## Computed volume per atom and net spin moment per atom of crystals of space group Pm-3m

Here 9 crystals of space group Pm-3m are listed with volume per atom and net spin moment per atom. These values were calculated in VASP 6.6.1 with PBEsol.

| crystal | volume per atom (Å³) | net moment per atom (μB) |
|---|---|---|
| MgNi3O4 | 8.835 | 0.000 |
| VCo3N | 10.128 | 0.892 |
| AlFe3C | 10.234 | 0.578 |
| TiCo3N | 10.327 | 0.458 |
| Hf3CrN4 | 10.871 | 0.377 |
| Fe3PdN | 10.969 | 1.587 |
| Mn3SnC | 11.342 | 0.605 |
| Mn4Co8PbSb3 | 13.161 | 1.435 |
| Fe4P | 13.614 | 1.851 |

The volume per atom is largest for Fe4P (13.614 Å³). It is smallest for MgNi3O4 (8.835 Å³). Crystals with a larger net spin moment per atom mostly have a larger volume per atom as well. The rule has exceptions. One exception is VCo3N. Its net spin moment per atom of 0.892 μB exceeds the 0.377 μB of Hf3CrN4. Its volume per atom, 10.128 Å³, is nevertheless smaller than the 10.871 Å³ of Hf3CrN4.